We calculated the distance to the site's neighbours, substitution energy and density of states near the Fermi level of 13 carbon-doped crystals with HSE06, running the unnamed code, and the values are set out in the table below.

```
crystal  crystal structure                     defect  mean distance to neighbours (Å)  substitution energy (eV)  DOS within 0.4 eV of the Fermi level (states/eV per atom)
Mo5Si3              I4/mcm  C-doped, cell of 32 atoms                           2.4690                      3.24                                                      0.503
Zr3InN2           P6_3/mmc  C-doped, cell of 36 atoms                           2.2798                      1.35                                                      0.392
Zr2InN            P6_3/mmc  C-doped, cell of 32 atoms                           2.2704                      1.13                                                      0.331
Zr4O                   R-3  C-doped, cell of 30 atoms                           2.2604                      3.85                                                      0.428
Hf5N4                 R-3m  C-doped, cell of 36 atoms                           2.2595                      0.97                                                      0.340
Sc3GeN2           P6_3/mmc  C-doped, cell of 36 atoms                           2.2517                      2.40                                                      0.179
Hf4InN3           P6_3/mmc  C-doped, cell of 48 atoms                           2.2366                      0.80                                                      0.184
V5S4                  I4/m  C-doped, cell of 27 atoms                           2.1510                      2.29                                                      0.383
Nb4N5                 I4/m  C-doped, cell of 36 atoms                           2.1444                      1.52                                                      0.160
NbO                  Pm-3m  C-doped, cell of 24 atoms                           2.0678                      4.02                                                      0.209
MgCu2O3               Pmmn  C-doped, cell of 48 atoms                           1.9762                      6.13                                                      0.198
RuO2              P4_2/mnm  C-doped, cell of 24 atoms                           1.8893                      4.19                                                      0.229
YB6                  Pm-3m  C-doped, cell of 28 atoms                           1.6446                      1.49                                                      0.109
```

As a tendency, the density of states near the Fermi level increased along with the distance to the site's neighbours across the table. This did not hold for C-doped Sc3GeN2 and C-doped RuO2. The distance to the site's neighbours of C-doped Sc3GeN2 was larger (2.2517 Å against 1.8893 Å), while its density of states near the Fermi level was lower (0.179 states/eV per atom against 0.229 states/eV per atom).

The density of states near the Fermi level ranged from 0.109 states/eV per atom for C-doped YB6 to 0.503 states/eV per atom for C-doped Mo5Si3. Averaged over the 3 crystals that contain zirconium, the density of states near the Fermi level came to 0.384 states/eV per atom, against 0.249 states/eV per atom for the remaining crystals. Only neutral defects were considered, with energies defined for exchange of atoms with the pure elements.